# Formation energy, volume per atom and density computed for crystals of space group F-43m that contain platinum

MACE was used to calculate formation energy, volume per atom and density at the MACE-MPA-0 level for 15 crystals of space group F-43m that contain platinum, and the table reports the values obtained. The mean atomic mass is not a calculated result. It follows directly from the chemical formula.

```
crystal   formation energy (eV/atom)  volume per atom (Å³)  density (g/cm³)  mean atomic mass (u)
TiAlCuPt                       -0.71                 14.56             9.51                    83
LiMgPtSn                       -0.67                 17.08             8.39                    86
LiAlPtSn                       -0.52                 16.60             8.70                    87
GaFe2Pt                        -0.26                 13.57            11.52                    94
NiCu2Pt                        -0.02                 12.85            12.31                    95
MgGaAgPt                       -0.35                 16.51             9.98                    99
Fe2PtSn                        -0.06                 15.18            11.64                   106
MnAgPtGe                       -0.09                 16.06            11.13                   108
LiCdPtSn                       -0.47                 17.89            10.05                   108
MnAgPtSn                       -0.16                 17.41            11.37                   119
GaCdAgPt                       -0.12                 17.35            11.61                   121
LiPtRhBi                       -0.28                 16.98            12.57                   128
MnAgPtPb                        0.07                 18.57            12.64                   141
CuAuPtSn                       -0.13                 17.12            13.93                   144
AgPtRhBi                        0.03                 18.40            13.87                   154
```

On the whole, mean atomic mass follows volume per atom. Entries with a larger volume per atom mostly show a higher mean atomic mass. Compare LiMgPtSn (volume per atom 17.08 Å³, mean atomic mass 86 u) with Fe2PtSn (volume per atom 15.18 Å³, mean atomic mass 106 u). Here the crystal with the larger volume per atom has the lower mean atomic mass. The largest volume per atom in the table belongs to MnAgPtPb (18.57 Å³), the smallest to NiCu2Pt (12.85 Å³).